The maximum zone-centre phonon frequency without LO shift and density of crystals of three elements

With PBE+rVV10L in VASP 6.6.1, the maximum zone-centre phonon frequency without LO shift and density were calculated for 10 crystals of three elements, and the table collects the results.

```
crystal     structure  max. phonon at Γ, no LO shift (cm⁻¹)  density (g/cm³)
HgHF     half-Heusler                                227.73            8.846
In2AsP          P-4m2                                284.75            5.049
LiPd2As       Heusler                                358.04            8.551
LiPd2Ge       Heusler                                391.24            8.762
ZrRu3C          Pm-3m                                525.49            9.944
Zn2BrN           P3m1                                576.19            5.116
Zn2NCl           P3m1                                579.07            4.390
ScAlN2           P3m1                                658.72            3.320
GaAlN2           P3m1                                689.59            4.655
Cs2PdC2         P-3m1                               1814.61            4.492
```

At the extremes of density stand ZrRu3C with 9.944 g/cm³ and ScAlN2 with 3.320 g/cm³. As a tendency, crystals whose maximum zone-centre phonon frequency without LO shift is higher have a lower density. A counterexample is ZrRu3C, whose maximum zone-centre phonon frequency without LO shift of 525.49 cm⁻¹ is higher than the 284.75 cm⁻¹ of In2AsP, while its density, 9.944 g/cm³, is higher than the 5.049 g/cm³ found for In2AsP. A mean density of 4.370 g/cm³ holds for the 4 crystals that contain nitrogen, and one of 7.607 g/cm³ for the others.